### Calculated effective electron mass, effective hole mass and minimum direct gap of crystals that contain zinc

The following table lists 14 crystals that contain zinc together with their effective electron mass, effective hole mass and minimum direct gap, values that were obtained from mBJ calculations carried out in VASP. Before these calculations were carried out, the crystal structures had been relaxed with a different method, r2SCAN. The column of mean atomic masses stands apart from the rest, as these values follow from the formula rather than from the calculations.

| crystal | electron mass (mₑ) | hole mass (mₑ) | mean atomic mass (u) | minimum direct gap (eV) |
|---|---|---|---|---|
| Ca3ZnSe4 (Pm-3m) | 0.111 | 0.322 | 62.7 | 0.5 |
| MgSc4ZnSe8 (F-43m) | 0.421 | 0.505 | 64.4 | 1.4 |
| LaScZnO4 (I4mm) | 1.143 | 0.817 | 44.7 | 1.8 |
| Zn4TeSe3 (P3m1) | 0.193 | 0.406 | 78.3 | 1.8 |
| Mg4ZnHgO6 (P-3m1) | 0.873 | 1.815 | 38.3 | 2.0 |
| Mg2ZnCd2Te5 (R3m) | 0.185 | 0.421 | 97.7 | 2.1 |
| MgZn3Cd2O6 (Cm) | 0.345 | 1.105 | 45.1 | 2.2 |
| MgZn4CdO6 (Cm) | 0.345 | 1.155 | 41.2 | 2.4 |
| ZnGeN2 (Pna2_1) | 0.250 | 0.638 | 41.5 | 3.0 |
| Zn5Se2S3 (R3m) | 0.241 | 0.564 | 58.1 | 3.0 |
| Mg2ZnO3 (P3m1) | 0.452 | 1.432 | 27.0 | 3.8 |
| ZnS (P6_3mc) | 0.268 | 0.597 | 48.7 | 3.8 |
| ZnGe2SnO7 (C2) | 0.366 | 2.485 | 40.1 | 4.2 |
| MgSc4ZnO8 (F-43m) | 1.206 | 1.570 | 28.4 | 5.1 |

Looking across the table, the effective electron mass is mostly larger where the effective hole mass is larger, even if this does not hold for every pair of crystals. An exception can be seen in ZnGe2SnO7 compared with LaScZnO4, since ZnGe2SnO7 has a larger effective hole mass (2.485 mₑ as opposed to 0.817 mₑ) but a smaller effective electron mass (0.366 mₑ as opposed to 1.143 mₑ).

The 3 crystals that contain scandium have a mean effective electron mass of 0.923 mₑ, while the remaining ones have a mean of 0.330 mₑ. Within this set, MgSc4ZnO8 has the largest effective electron mass, at 1.206 mₑ, whereas Ca3ZnSe4 has the smallest effective electron mass, at 0.111 mₑ.